The table lists the maximum shift of a host atom, outward shift of the neighbours and defect formation energy of 9 point defects in crystals that contain potassium, calculated with PET-OMat-S in UPET.

```json
[
  {"crystal": "KSbS2", "crystal structure": "C2/c", "defect": "Sb vacancy, cell of 31 atoms", "max. shift of a host atom (Å)": 1.37, "mean outward shift of neighbours (Å)": 1.136, "defect formation energy (eV)": 2.1},
  {"crystal": "K2PdCl4", "crystal structure": "P4/mmm", "defect": "K vacancy, +0.75% biaxial strain in the (001) plane, cell of 27 atoms", "max. shift of a host atom (Å)": 0.13, "mean outward shift of neighbours (Å)": 0.099, "defect formation energy (eV)": 4.1},
  {"crystal": "KBi2", "crystal structure": "cubic Laves", "defect": "K-on-Bi antisite, cell of 24 atoms", "max. shift of a host atom (Å)": 0.13, "mean outward shift of neighbours (Å)": 0.084, "defect formation energy (eV)": 1.0},
  {"crystal": "K5Br2Cl3", "crystal structure": "C2/m", "defect": "Br-on-Cl antisite (site 2 of 2), cell of 30 atoms", "max. shift of a host atom (Å)": 0.09, "mean outward shift of neighbours (Å)": 0.073, "defect formation energy (eV)": 0.5},
  {"crystal": "K2BrCl", "crystal structure": "P4/mmm", "defect": "Br vacancy, cell of 31 atoms", "max. shift of a host atom (Å)": 0.37, "mean outward shift of neighbours (Å)": 0.069, "defect formation energy (eV)": 3.6},
  {"crystal": "K2Te", "crystal structure": "antifluorite", "defect": "Te vacancy, cell of 23 atoms", "max. shift of a host atom (Å)": 0.05, "mean outward shift of neighbours (Å)": 0.054, "defect formation energy (eV)": 0.7},
  {"crystal": "KNaLi2Se2", "crystal structure": "P4mm", "defect": "K-on-Na antisite, cell of 24 atoms", "max. shift of a host atom (Å)": 0.09, "mean outward shift of neighbours (Å)": 0.025, "defect formation energy (eV)": -0.2},
  {"crystal": "K2AgBi", "crystal structure": "Cmcm", "defect": "Ag-on-Bi antisite, cell of 32 atoms", "max. shift of a host atom (Å)": 0.25, "mean outward shift of neighbours (Å)": -0.041, "defect formation energy (eV)": 1.9},
  {"crystal": "RbKH2", "crystal structure": "R-3m", "defect": "K-on-Rb antisite, cell of 28 atoms", "max. shift of a host atom (Å)": 0.07, "mean outward shift of neighbours (Å)": -0.074, "defect formation energy (eV)": -0.1}
]
```

Crystals with a larger maximum shift of a host atom tend to have a higher defect formation energy as well, though not without exception. The tendency does not hold for the K-on-Na antisite in KNaLi2Se2 and the Te vacancy in K2Te. Although the K-on-Na antisite in KNaLi2Se2 has a larger maximum shift of a host atom (0.09 Å against 0.05 Å), its defect formation energy is lower (-0.2 eV against 0.7 eV). Crystals that contain chlorine, 3 in total, average 2.7 eV in defect formation energy, compared with 0.9 eV for the remaining ones. At 4.1 eV, the defect formation energy of the K vacancy in K2PdCl4 is the highest in the set. The defect formation energy of the K-on-Na antisite in KNaLi2Se2, -0.2 eV, is the lowest. All defects are neutral. Their energies refer to atoms exchanged with the pure elements.